This table contains 13 crystals of space group P-6m2 that contain sulfur. For each, the formation energy and lattice parameter a were calculated with rev-vdW-DF2 in CP2K 2026.2.

| crystal | formation energy (eV/atom) | a (Å) |
|---|---|---|
| NbSeS | -1.04 | 3.4065 |
| ZrReS4 | -0.97 | 3.3986 |
| NbW3S8 | -1.06 | 3.2116 |
| TiSeS | -1.22 | 3.4119 |
| TiMoS4 | -1.24 | 3.2412 |
| TiSnS4 | -0.73 | 3.5196 |
| W2Se3S | -0.65 | 3.2779 |
| WMo3S8 | -1.04 | 3.1829 |
| In2SeS | -0.57 | 3.9905 |
| ZrMoS4 | -1.22 | 3.3699 |
| WTeS | -0.40 | 3.3630 |
| WSnS4 | -0.46 | 3.4030 |
| ReTeS | 0.00 | 3.3723 |

The lattice parameter a ranges from 3.1829 Å for WMo3S8 to 3.9905 Å for In2SeS. The formation energy and the lattice parameter a appear unrelated in these data.